# Phonon-limited resistivity at 300 K, formation energy, product of resistivity and mean free path and electron–phonon coupling constant of crystals that contain indium

The table below lists the phonon-limited resistivity at 300 K, formation energy, product of resistivity and mean free path and electron–phonon coupling constant of 8 crystals that contain indium. All values were calculated with r2SCAN in the unnamed plane-wave code.

| crystal | resistivity from phonons at 300 K (μΩ cm) | formation energy (eV/atom) | resistivity × mean free path (×10⁻¹⁶ Ω m²) | electron–phonon coupling λ |
|---|---|---|---|---|
| Zr2TiIn (P4/mmm) | 51 | -0.1971 | 12.058 | 0.9 |
| InP (rock salt) | 51 | -0.1022 | 10.564 | 1.4 |
| Nb3In (P4/mmm) | 29 | -0.0858 | 15.581 | 0.4 |
| Sc3InN (Pm-3m) | 21 | -1.2943 | 20.032 | 0.2 |
| InNiAu2 (P4/mmm) | 18 | -0.0699 | 9.317 | 0.4 |
| In2Ni3Au (P6/mmm) | 13 | -0.0412 | 10.061 | 0.3 |
| In2AuPd2 (P3m1) | 11 | -0.4545 | 11.166 | 0.4 |
| InCuAg (half-Heusler) | 5 | 0.0942 | 7.985 | 0.4 |

There is a tendency in the table: where the formation energy is higher, the product of resistivity and mean free path is usually smaller. It is a tendency, not a strict law, so some crystals may not follow it. Nb3In does not follow this pattern. Its formation energy of -0.0858 eV/atom is higher than the -0.4545 eV/atom of In2AuPd2, yet its product of resistivity and mean free path, 15.581 ×10⁻¹⁶ Ω m², is larger than that of In2AuPd2 (11.166 ×10⁻¹⁶ Ω m²).